**Calculated gap between filled and empty levels, maximum atomic spin moment, substitution energy and distance to the site's neighbours of point defects in crystals that contain oxygen**

The table below lists the gap between filled and empty levels, maximum atomic spin moment, substitution energy and distance to the site's neighbours of 7 point defects in crystals that contain oxygen, all calculated with r2SCAN in the unnamed plane-wave code.

| crystal | crystal structure | defect | gap between filled and empty levels (eV) | max. spin moment of an atom (μB) | substitution energy (eV) | mean distance to neighbours (Å) |
|---|---|---|---|---|---|---|
| K6Si2O7 | P2_1/c | N-doped, cell of 30 atoms | 1.4 | 0.5 | 5.28 | 1.73 |
| Al2O3 | R-3c | Ru-doped, cell of 70 atoms | 0.9 | 0.7 | 7.06 | 2.03 |
| TiO2 | I4_1/amd | As-doped, cell of 30 atoms | 0.9 | 0.4 | 7.69 | 2.44 |
| Sc2O3 | C2/m | Ti-doped, cell of 45 atoms | 0.6 | 0.7 | 2.08 | 2.08 |
| MnSnO3 | R-3 | Cr-doped, cell of 40 atoms | 0.0 | 4.2 | -0.98 | 2.00 |
| ZrO2 | I4_1/amd | La-doped, cell of 54 atoms | 0.0 | 0.1 | 4.19 | 2.32 |
| Cd2SnO4 | Pbam | Al-doped, cell of 28 atoms | 0.0 | 0.2 | -1.03 | 1.96 |

The substitution energy ranges from -1.03 eV for Al-doped Cd2SnO4 to 7.69 eV for As-doped TiO2. The substitution energy and the gap between filled and empty levels tend to rise together: most crystals with a higher substitution energy also have a larger gap between filled and empty levels. The comparison of As-doped TiO2 with N-doped K6Si2O7 runs against this pattern. Although As-doped TiO2 has a higher substitution energy (7.69 eV versus 5.28 eV), its gap between filled and empty levels of 0.9 eV is smaller than that of N-doped K6Si2O7 (1.4 eV).

The defect energies are for neutral defects, with atoms exchanged with the pure elements.